### Crystals that contain rhenium: calculated formation energy, volume per atom and density

For 10 crystals that contain rhenium, the formation energy, volume per atom and density were calculated with r2SCAN+D3(BJ) in VASP 6.6.1. The values are collected in the following table. The mean atomic mass requires no calculation, since it is determined by the formula alone.

```
crystal	structure	formation energy (eV/atom)	volume per atom (Å³)	mean atomic mass (u)	density (g/cm³)
ReWS4	C2/m	-0.691	17.796	83.05	7.7
ReWMo2S8	Cm	-0.876	17.861	68.20	6.3
Re2W2SeS7	Pm	-0.656	18.110	86.96	8.0
Ta3ReS8	P-6m2	-1.054	19.088	82.13	7.1
NbReWSnS8	Pmm2	-0.629	19.479	69.85	6.0
Re2Mo2Se7S	Cm	-0.524	20.075	95.76	7.9
NbReTe2S2	P-6m2	-0.371	22.151	99.74	7.5
ReSnTe2S2	Pmn2_1	-0.164	24.723	104.04	7.0
ReMoSe4	Cm	-0.459	20.336	99.67	8.1
NbReMo2S8	Pmm2	-0.968	17.902	60.62	5.6
```

Crystals with a higher formation energy tend to have a higher mean atomic mass as well. ReWMo2S8 and Ta3ReS8 run against this tendency. ReWMo2S8 has the higher formation energy of the two (-0.876 eV/atom and -1.054 eV/atom), while its mean atomic mass is lower (68.20 u and 82.13 u). Likewise, NbReWSnS8 has a higher formation energy than ReWS4 (-0.629 eV/atom versus -0.691 eV/atom), while its mean atomic mass is lower, at 69.85 u against 83.05 u. With -0.164 eV/atom, the formation energy of ReSnTe2S2 is the highest in the table. That of Ta3ReS8, -1.054 eV/atom, is the lowest.